### Calculated density of states near the Fermi level and work function of films with (001) faces that contain antimony

Here we look at 8 films with (001) faces that contain antimony. Their density of states near the Fermi level and work function were calculated with r2SCAN, using VASP, and are collected in the table. These calculations start from structures that had already been relaxed with PBEsol.

| crystal | crystal structure | film | DOS within 0.2 eV of the Fermi level (states/eV per atom) | work function (eV) |
|---|---|---|---|---|
| In2AuSb2(001) | P2/c | 8.6 Å | 0.342 | 4.272 |
| SbTe2I(001) | Pmma | 5.7 Å | 0.270 | 5.256 |
| AuSb2(001) | Pa-3 | 13.3 Å | 0.354 | 4.508 |
| ZrSb(001) | – | 8 Å, Sb at the surface | 0.449 | 3.931 |
| Zr3Sb2As(001) | – | 8 Å, As at the surface | 0.471 | 3.730 |
| CrSb2(001) | Pnnm | 7.8 Å | 0.425 | 4.439 |
| CoSb2(001) | P2_1/c | 5.8 Å | 0.500 | 4.311 |
| PtSb2(001) | Pa-3 | 9.7 Å | 0.278 | 4.747 |

Of the crystals in the table, SbTe2I(001) has the largest work function, 5.256 eV, and Zr3Sb2As(001) the smallest, 3.730 eV. If we order the crystals by work function, the density of states near the Fermi level mostly falls along the list. Check CrSb2(001) and In2AuSb2(001) for yourself. CrSb2(001) has the larger work function (4.439 eV, against 4.272 eV for In2AuSb2(001)), yet its density of states near the Fermi level (0.425 states/eV per atom) is higher than that of In2AuSb2(001) (0.342 states/eV per atom). Another exception is found when we compare CoSb2(001) with ZrSb(001). The work function of CoSb2(001) is larger, 4.311 eV against 3.931 eV, but its density of states near the Fermi level is higher: 0.500 states/eV per atom for CoSb2(001) and 0.449 states/eV per atom for ZrSb(001). In2AuSb2(001) and CoSb2(001) have nearly the same work function (4.272 eV and 4.311 eV), but clearly different densities of states near the Fermi level (0.342 states/eV per atom and 0.500 states/eV per atom).